Calculations with PET-OMat-S in UPET gave the elastic constant C44 and formation energy listed here. The table holds 9 crystals that contain silicon.

```
crystal      structure  C44 (GPa)  formation energy (eV/atom)
AuSi         NiAs type        3.4                       0.149
Si3Sn5           P-43m       38.0                       0.145
NbSi2C3          I-4m2       38.3                       0.063
HfVSiC          P4/mmm       43.6                       0.159
Si5Ge7            P3m1       45.5                       0.021
Si3Sn            P-4m2       52.8                       0.125
CoNiMo2Si2        R-3m       65.2                       0.088
Ti3Ir3Si2Ge      P-62m       83.4                      -0.856
VCo2Si         Heusler      120.9                      -0.434
```

Sort the crystals by formation energy. The elastic constant C44 then mostly falls along the list. So a higher formation energy tends to go with a lower elastic constant C44. HfVSiC and Si3Sn5 are one exception. The formation energy of HfVSiC is higher (0.159 eV/atom against 0.145 eV/atom). But its elastic constant C44 is higher (43.6 GPa against 38.0 GPa). Compare also Si3Sn with NbSi2C3. The formation energy is higher for Si3Sn (0.125 eV/atom) than for NbSi2C3 (0.063 eV/atom). The elastic constant C44 of Si3Sn (52.8 GPa) is nevertheless higher than that of NbSi2C3 (38.3 GPa).